Table of density of states near the Fermi level and mean nearest-neighbour distance: films that contain vanadium

The density of states near the Fermi level and mean nearest-neighbour distance below were calculated for 10 films that contain vanadium with PBEsol, using the unnamed plane-wave code.

| crystal | crystal structure | film | DOS within 0.2 eV of the Fermi level (states/eV per atom) | mean nearest-neighbour distance (Å) |
|---|---|---|---|---|
| Ta5V3Pd(100) | – | 10 Å, V at the surface | 1.3 | 2.701 |
| VIr3(111) | Cu3Au type | 6.6 Å | 1.0 | 2.607 |
| V3PtRu2(110) | – | 13 Å, Pt at the surface | 1.1 | 2.546 |
| Nb2VSi6(001) | C222 | 6.5 Å | 1.0 | 2.527 |
| ZrVP(001) | Pnma | 15.6 Å | 0.7 | 2.486 |
| ScVSi4(110) | F222 | 6.2 Å | 0.7 | 2.475 |
| VCoSi(010) | Pnma | 8.8 Å | 1.2 | 2.275 |
| V3GeN(110) | Cmcm | 11.5 Å | 0.8 | 2.039 |
| Ta2V3CN4(110) | I4/mmm | 8.4 Å | 0.6 | 2.032 |
| TaVO4(010) | Cmmm | 13.3 Å | 0.5 | 1.946 |

- Density of states near the Fermi level ranges from 0.5 states/eV per atom for TaVO4(010) to 1.3 states/eV per atom for Ta5V3Pd(100).
- A larger mean nearest-neighbour distance tends to go with a higher density of states near the Fermi level.
- Against this tendency, the mean nearest-neighbour distance of VIr3(111) exceeds that of VCoSi(010) (2.607 Å against 2.275 Å), while its density of states near the Fermi level is lower: 1.0 states/eV per atom against 1.2 states/eV per atom.